## Results for crystals that contain fluorine: band gaps

We calculated the band gaps of 10 crystals that contain fluorine with PBEsol in GPAW 26.7.0 with local orbitals and give the results in the table. These values rest on structures relaxed earlier with r2SCAN. Mean atomic masses are given for comparison. They follow from the formula and are not an output of the calculations.

```
crystal,mean atomic mass (u),band gap (eV)
Sc2In2Sb3F3 (C2),74.2,0.0
Sc2In2As3F3 (C2),60.1,0.3
CaHgF4 (P4/nmm),52.8,2.0
K2PtF4 (P4/mmm),49.9,1.4
Sc2In2P3F3 (C2),46.9,0.4
Sn2OF5 (C2/m),43.6,1.9
BaTiF6 (R-3m),37.4,4.3
BaSiF6 (R-3m),34.9,7.5
ScOF (P2_1/c),26.7,4.4
CaF2 (fluorite),26.0,7.1
```

- The band gap ranges from 0.0 eV for Sc2In2Sb3F3 up to 7.5 eV for BaSiF6.
- Crystals with a larger band gap mostly have a lower mean atomic mass, though not in every case.
- Compare CaHgF4 and Sc2In2P3F3: the band gap is 2.0 eV for CaHgF4 and 0.4 eV for Sc2In2P3F3, while the mean atomic mass is 52.8 u and 46.9 u. So here the larger band gap goes with the higher mean atomic mass.
- Taking only the 3 crystals that contain indium, the mean band gap comes to 0.2 eV, against 4.1 eV for the remaining ones.
- The series Sc2In2P3F3 0.4 eV, Sc2In2As3F3 0.3 eV, Sc2In2Sb3F3 0.0 eV differs in one element only, taken from successive rows of one group. The band gap falls throughout.

Whether every crystal listed here can actually be made is not something these calculations tell us. Some are known only on paper.